The following table contains the minimum direct gap and mean nearest-neighbour distance of 10 crystals that contain barium. All values are calculated, using r2SCAN in VASP.

| crystal | minimum direct gap (eV) | mean nearest-neighbour distance (Å) |
|---|---|---|
| Ba2SrHf3O9 (P4/mmm) | 4.474 | 2.24 |
| Ba3SrHf2O8 (Amm2) | 4.153 | 2.23 |
| BaSrZr2O6 (I-42m) | 4.050 | 2.22 |
| Ba3SnO4 (Amm2) | 2.768 | 2.43 |
| Ba2SrHfTi2O9 (Cmmm) | 2.656 | 2.15 |
| Ba2SrTi3O9 (Pmm2) | 2.645 | 2.09 |
| Ba2MgMoO6 (Fm-3m) | 2.530 | 2.14 |
| BaLiTiNbO6 (F-43m) | 2.092 | 2.14 |
| BaMg2P2 (I4/mmm) | 1.642 | 2.77 |
| BaAg2S2 (P-3m1) | 1.280 | 2.76 |

The mean nearest-neighbour distance and the minimum direct gap do not appear to be related in any clear way here.